# Table of density and transverse speed of sound for crystals of two elements

For each of 18 crystals of two elements, the following table gives the density and transverse speed of sound as calculated with PET-OMat-S in UPET 0.3.1.

\begin{tabular}{lrrr}
\hline
crystal & structure & density (g/cm³) & transverse speed of sound (km/s) \\
\hline
CrW3 & Fm-3m & 16.58 & 2.733 \\
AgPt & R-3m & 15.34 & 1.904 \\
Tl2Pt & I4/mcm & 14.21 & 1.114 \\
Fe3Pt & Cu3Au type & 11.53 & 1.825 \\
MnCo3 & Cu3Au type & 9.31 & 3.937 \\
Co2Cu & I4/mmm & 8.98 & 2.881 \\
CoCu & Cm & 8.96 & 2.738 \\
IrSb3 & Im-3 & 8.93 & 2.470 \\
CoSn & P6/mmm & 8.62 & 2.695 \\
Fe2Ni3 & Immm & 8.58 & 3.088 \\
TiMo2 & I4/mmm & 8.38 & 2.670 \\
SnO2 & Pbcn & 6.74 & 3.383 \\
CoN & zinc blende & 6.31 & 2.275 \\
CrN & I4/mmm & 6.23 & 4.658 \\
Ge7Pb & Pmm2 & 5.68 & 2.356 \\
CdTe & zinc blende & 5.48 & 1.521 \\
Na9Si4 & P6\_3/mmc & 1.68 & 2.430 \\
Na2O & Pn-3m & 1.59 & 3.244 \\
\hline
\end{tabular}

Here the transverse speed of sound and the density appear to be largely unrelated. A mean transverse speed of sound of 1.614 km/s is found for the 3 entries that contain platinum, while the remaining entries give 2.872 km/s.